For this part of the report, 9 crystals of space group Immm that contain selenium were calculated with LDA in SIESTA, and their lattice parameter b and volume per atom are given in the table. The column with the mean atomic mass was added from the formulas and was not an output of the calculations.

```
crystal,b (Å),volume per atom (Å³),mean atomic mass (u)
Zn2SnSe3,5.5886,20.812,81.1
ZnPb2TeSe2,5.9533,26.000,127.6
Zn2PbSe3,5.7271,21.577,95.8
SnPb2Se3,6.0401,27.524,128.3
Zn2HgSe3,5.4109,19.798,94.7
Zn2BeSe3,5.1678,17.029,62.8
BiSbSe3,5.9436,26.304,113.5
Mg5Se4S,5.3776,19.429,46.9
ZnCd2TeSe2,5.5964,21.970,96.0
```

I found that a larger volume per atom usually went together with a larger lattice parameter b. An exception to this was BiSbSe3: its volume per atom (26.304 Å³) was larger than that of ZnPb2TeSe2 (26.000 Å³), but its lattice parameter b (5.9436 Å) was smaller than that of ZnPb2TeSe2 (5.9533 Å).